**Minimum direct gaps in crystals that contain lutetium**

Listed here are 9 crystals that contain lutetium with their minimum direct gaps, as calculated with HSEsol in the unnamed plane-wave code. The structures used here had been relaxed beforehand with PBEsol, not with the method of the calculations themselves. Unlike the other columns, the mean atomic mass comes from the formula and not from any calculation.

```
crystal        structure  mean atomic mass (u)  minimum direct gap (eV)
LuScSi2O7             C2                  35.3                      6.6
LuYSi2O7              C2                  39.3                      6.5
Li2LuInO4          I-4m2                  46.0                      4.4
LuAlO3              R-3c                  50.0                      6.8
La2LuAlO6         P4/mmm                  57.6                      2.9
LaLuY2O6            P3m1                  58.8                      5.7
LaLu2YO6          P4/mmm                  67.4                      2.9
Lu4AlGaIn4N10         Pm                  69.8                      2.6
LuAlBi2O6         P4/mmm                  71.6                      0.5
```

Of the crystals listed, LuAlO3 has the largest minimum direct gap, 6.8 eV, and LuAlBi2O6 the smallest, 0.5 eV. A higher mean atomic mass mostly goes with a smaller minimum direct gap in this table. Compare LuAlO3 and LuYSi2O7. Although the mean atomic mass of LuAlO3 (50.0 u) is higher than that of LuYSi2O7 (39.3 u), the minimum direct gap of LuAlO3 (6.8 eV) is larger than that of LuYSi2O7 (6.5 eV). I compared the 4 crystals that contain aluminium with the remainder. Their mean minimum direct gap is 3.2 eV, that of the others 5.2 eV.